The table below lists the mean nearest-neighbour distance, longitudinal speed of sound and transverse speed of sound of 15 crystals that contain molybdenum. I calculated all values with PET-OMat-S in UPET.

| crystal | structure | mean nearest-neighbour distance (Å) | longitudinal speed of sound (km/s) | transverse speed of sound (km/s) |
|---|---|---|---|---|
| NbMoGe4 | P4/mmm | 2.732 | 5.8 | 3.570 |
| Ti2VMoSi8 | C222 | 2.504 | 8.4 | 5.107 |
| Zr3V2MoSi3 | Amm2 | 2.617 | 6.5 | 3.616 |
| WMo3O12 | P1 | 1.787 | 4.2 | 2.567 |
| MoSiC2 | P3m1 | 1.931 | 7.4 | 3.396 |
| TiCoNiMo | F-43m | 2.563 | 5.7 | 2.774 |
| IrMoO5 | Amm2 | 1.899 | 6.6 | 3.486 |
| TiNbMo2 | C2/m | 2.724 | 5.4 | 2.244 |
| CrMoC2 | R-3m | 2.099 | 7.6 | 4.242 |
| WMoSi4 | Cmmm | 2.607 | 7.3 | 4.474 |
| Fe2WMoO8 | P2 | 1.907 | 5.6 | 2.736 |
| PdMoGe2 | P2_1 | 2.562 | 4.8 | 2.389 |
| VCo4Mo | C2/m | 2.507 | 6.0 | 3.156 |
| ReMo2 | Fmmm | 2.719 | 5.6 | 2.839 |
| Co5RhMo2 | Amm2 | 2.513 | 6.2 | 3.413 |

- Crystals with a higher longitudinal speed of sound mostly turn out to have a higher transverse speed of sound as well.
- The rule does not hold for MoSiC2 compared with NbMoGe4. Its longitudinal speed of sound is higher (7.4 km/s versus 5.8 km/s), but its transverse speed of sound is lower (3.396 km/s versus 3.570 km/s).
- Of all the crystals in the table, Ti2VMoSi8 has the highest transverse speed of sound, 5.107 km/s. The lowest transverse speed of sound, 2.244 km/s, belongs to TiNbMo2.